# Films with (11-20) faces compared by ionisation energy and mean nearest-neighbour distance

Here 11 films with (11-20) faces are set side by side by their ionisation energy and mean nearest-neighbour distance. Every value was computed with r2SCAN using the unnamed plane-wave code.

| crystal | crystal structure | film | ionisation energy (eV) | mean nearest-neighbour distance (Å) |
|---|---|---|---|---|
| KYS2(11-20) | R-3m | 6.1 Å | 4.46 | 2.776 |
| AlGa2InSb4(11-20) | R3m | 11.0 Å | 4.81 | 2.670 |
| Al4C3(11-20) | R-3m | 8.3 Å | 4.86 | 1.954 |
| BaNiO3(11-20) | P6_3mc | 8.4 Å | 5.18 | 2.008 |
| HgZnTe2(11-20) | R3m | 11.1 Å | 5.25 | 2.668 |
| Al5SbAs3P(11-20) | R3m | 6.1 Å | 5.36 | 2.431 |
| Al2GaP3(11-20) | P3m1 | 5.8 Å | 5.77 | 2.335 |
| MgGaInO4(11-20) | R3m | 5.0 Å | 5.98 | 1.939 |
| LiAlO2(11-20) | R-3m | 5.6 Å | 6.20 | 1.837 |
| GaAgBrN(11-20) | R3m | 10.0 Å | 6.38 | 2.100 |
| MgSiO3(11-20) | R-3 | 9.4 Å | 6.96 | 1.774 |

KYS2(11-20) has the lowest ionisation energy in the table (4.46 eV), and MgSiO3(11-20) the highest (6.96 eV). As a rule, crystals with a higher ionisation energy here have a smaller mean nearest-neighbour distance, though the pattern is not without exceptions. Not every crystal follows suit. Although Al5SbAs3P(11-20) exceeds Al4C3(11-20) in ionisation energy, with 5.36 eV against 4.86 eV, its mean nearest-neighbour distance of 2.431 Å is larger than that of Al4C3(11-20), which is 1.954 Å.